20 point defects in crystals that contain gallium listed. Their maximum gap near the Fermi level and change in volume per atom were calculated with r2SCAN, run in the unnamed code.

```
crystal     crystal structure                      defect  max. gap near the Fermi level (eV)  change in volume (%)
Ga2SbAs                 P-4m2  Te-doped, cell of 32 atoms                                 0.2                 1.253
Ga3B4P7                 I-4m2                    16.7% Ge                                 0.3                -0.321
GaCuO2                 Pna2_1                    12.5% Al                                 0.3                -0.833
Ga2In6As7P                 Pm  Mg-doped, cell of 32 atoms                                 0.4                 0.912
InGaZnO4                  R3m  Ag-doped, cell of 28 atoms                                 0.6                -0.125
GaInS3                    R3c  Pb-doped, cell of 40 atoms                                 0.6                 3.673
GaCuTe2                 I-42d                      10% Ag                                 0.7                 1.164
GaInAsP                    Cm  Si-doped, cell of 36 atoms                                 0.8                -0.893
GaAlP2                   P3m1  Pb-doped, cell of 36 atoms                                 0.9                 2.314
Ga2In3P5                  R3m  Mg-doped, cell of 30 atoms                                 0.9                -0.604
GaInHgTe4                 I-4  Si-doped, cell of 35 atoms                                 1.0                -1.008
Al3Ga2InN6                 Pm  Se-doped, cell of 24 atoms                                 1.0                 6.818
GaCd2CuS4               I-42m  Ag-doped, cell of 40 atoms                                 1.0                 1.444
GaIn2P3                  Imm2  Sn-doped, cell of 30 atoms                                 1.1                 0.919
Ga4GeO8                  C2/m   P-doped, cell of 39 atoms                                 1.2                 2.247
Al2Ga4AsP5               Pmm2                      25% Cd                                 1.4                 3.675
Ga4AsP3                  Amm2  Zn-doped, cell of 32 atoms                                 1.5                -0.233
GaAlAs2                Pmn2_1   S-doped, cell of 32 atoms                                 1.5                -0.025
Ga3InN4                P6_3mc  Al-doped, cell of 32 atoms                                 1.7                -0.537
Sc3Ga2InN6                 Cm   O-doped, cell of 24 atoms                                 1.8                 0.106
```

In this table, maximum gap near the Fermi level does not track change in volume per atom in any visible way. Pb-doped GaInS3 and Al2Ga4AsP5 with 25% Cd have nearly the same change in volume per atom (3.673 % and 3.675 %). Their maximum gaps near the Fermi level differ clearly: 0.6 eV and 1.4 eV. Se-doped Al3Ga2InN6 has the largest change in volume per atom in the table, 6.818 %. Si-doped GaInHgTe4 has the smallest, -1.008 %.